# The bulk modulus, effective electron mass and longitudinal speed of sound of crystals that contain phosphorus from calculation

This table covers 9 crystals that contain phosphorus. For each of them it gives the bulk modulus, effective electron mass and longitudinal speed of sound. The values come from PBEsol calculations run in Quantum ESPRESSO.

```
crystal           bulk modulus (GPa)  electron mass (mₑ)  longitudinal speed of sound (km/s)
NaPF6 (Fm-3m)                   22.2                 0.7                                 3.9
Al4Sb3P (P-43m)                 60.4                 0.2                                 5.1
CdGeP2 (I-42d)                  73.7                 0.1                                 5.2
Ga2InAsP2 (P3m1)                72.6                 0.1                                 5.2
Zn2InPN4 (I-4)                 176.9                 0.2                                 6.9
GaBP2 (R3m)                    111.8                 0.3                                 7.6
Al3P2N (Cmc2_1)                114.4                 0.4                                 8.5
GaB2P3 (I-4m2)                 132.5                 0.3                                 8.6
GaB2P3 (Imm2)                  133.3                 0.3                                 8.6
```

In most pairs of crystals, the one with the higher bulk modulus also has the higher longitudinal speed of sound. Zn2InPN4 does not fit this pattern when set beside Al3P2N. Its bulk modulus is higher, 176.9 GPa against 114.4 GPa. Its longitudinal speed of sound is lower, 6.9 km/s against 8.5 km/s. Taken together, the 3 crystals that contain boron average 8.3 km/s in longitudinal speed of sound. The remaining crystals average 5.8 km/s.